For 11 films that contain zinc, the table gives the minimum direct gap, electron affinity and ionisation energy as calculated with r2SCAN in GPAW 26.7.0.

```
crystal          crystal structure    film  minimum direct gap (eV)  electron affinity (eV)  ionisation energy (eV)
ZnS(110)               zinc blende  11.6 Å                     2.92                    3.40                     6.3
ZnCdSe2(11-20)                P3m1   4.1 Å                     2.80                    3.44                     6.2
Zn2TeSe(11-20)                P3m1   6.3 Å                     2.63                    3.32                     5.9
ZnSe(110)              zinc blende   6.0 Å                     2.46                    3.48                     5.9
CdZnS2(11-20)                  R3m   9.9 Å                     2.32                    3.90                     6.2
ZnSiP2(110)                  I-42d   3.8 Å                     1.76                    4.30                     6.1
Zn2HgTe3(11-20)               P3m1   6.6 Å                     1.72                    3.65                     5.4
ZnO(110)               zinc blende   8.0 Å                     1.61                    4.44                     6.0
ZnHgSe2(11-20)                 R3m   6.2 Å                     1.54                    4.23                     5.8
ZnCdO2(11-20)                 P3m1   5.1 Å                     1.38                    4.48                     5.9
ZnSnSb2(110)                 I-42d   4.4 Å                     1.01                    4.31                     5.0
```

The ionisation energy and the minimum direct gap mostly go up together in this table. Compare ZnSiP2(110) and Zn2TeSe(11-20). The ionisation energy of ZnSiP2(110) is higher, 6.1 eV against 5.9 eV, but its minimum direct gap is smaller: 1.76 eV against 2.63 eV. The ionisation energy ranges from 5.0 eV for ZnSnSb2(110) to 6.3 eV for ZnS(110).